Crystals that contain gold: Debye temperature, bulk modulus, maximum zone-centre phonon frequency without LO shift and density

The Debye temperature, bulk modulus, maximum zone-centre phonon frequency without LO shift and density shown below were computed for 6 crystals that contain gold using PET-OMat-S in UPET 0.3.1.

```
crystal,elastic Debye temperature (K),bulk modulus (GPa),"max. phonon at Γ, no LO shift (cm⁻¹)",density (g/cm³)
AuSn2Sb (P-3m1),99.25,38.55,106.8,8.364
AgAu3 (Cu3Au type),134.62,122.45,143.0,16.226
LuScGaAu (F-43m),206.68,84.23,165.9,9.695
In8Co2AgAu (P422),161.06,64.65,177.5,8.909
Ag2AuIr (Pmm2),183.66,149.23,179.6,14.958
Mn3AuIrMo3 (Pm),375.58,243.37,257.4,12.618
```

- The highest maximum zone-centre phonon frequency without LO shift in the table belongs to Mn3AuIrMo3 (257.4 cm⁻¹), and the lowest to AuSn2Sb (106.8 cm⁻¹).
- A higher Debye temperature generally goes along with a higher maximum zone-centre phonon frequency without LO shift in this set.
- An example of an exception is provided by LuScGaAu and In8Co2AgAu. The Debye temperature is higher for LuScGaAu (206.68 K) than for In8Co2AgAu (161.06 K), but the maximum zone-centre phonon frequency without LO shift is lower for LuScGaAu, at 165.9 cm⁻¹ against 177.5 cm⁻¹.

Whether all of these crystals can be prepared is not something these calculations can show, and a number of them exist only on paper.